Each row holds one of 9 crystals of space group R3, with its bulk modulus, transverse speed of sound, Poisson's ratio and mean nearest-neighbour distance as calculated by PBEsol in GPAW.

| crystal | bulk modulus (GPa) | transverse speed of sound (km/s) | Poisson's ratio | mean nearest-neighbour distance (Å) |
|---|---|---|---|---|
| Mg2SiGeO6 | 189.2 | 5.0 | 0.255 | 1.86 |
| LuYSc2O6 | 136.9 | 3.7 | 0.264 | 2.11 |
| Lu2YScO6 | 133.1 | 3.3 | 0.266 | 2.14 |
| MgZnGe2O6 | 182.8 | 3.9 | 0.303 | 1.91 |
| Al2GaInS6 | 95.1 | 3.3 | 0.305 | 2.40 |
| ZnCdSn2O6 | 176.7 | 3.2 | 0.315 | 2.06 |
| ScIn3O6 | 173.1 | 3.2 | 0.328 | 2.10 |
| AlGa2InS6 | 94.5 | 2.9 | 0.337 | 2.41 |
| Zn2SiSnO6 | 169.3 | 2.8 | 0.367 | 1.88 |

AlGa2InS6 shows the lowest bulk modulus (94.5 GPa), while Mg2SiGeO6 shows the highest (189.2 GPa). A larger mean nearest-neighbour distance generally goes with a lower bulk modulus in this table. Compare ZnCdSn2O6 with Zn2SiSnO6: ZnCdSn2O6 has a larger mean nearest-neighbour distance (2.06 Å against 1.88 Å), and still its bulk modulus is higher (176.7 GPa against 169.3 GPa). The mean bulk modulus is 120.9 GPa among the 3 crystals that contain indium and 164.7 GPa among the others.

Whether all of these crystals can be made lies outside what these calculations show. Some are known only on paper.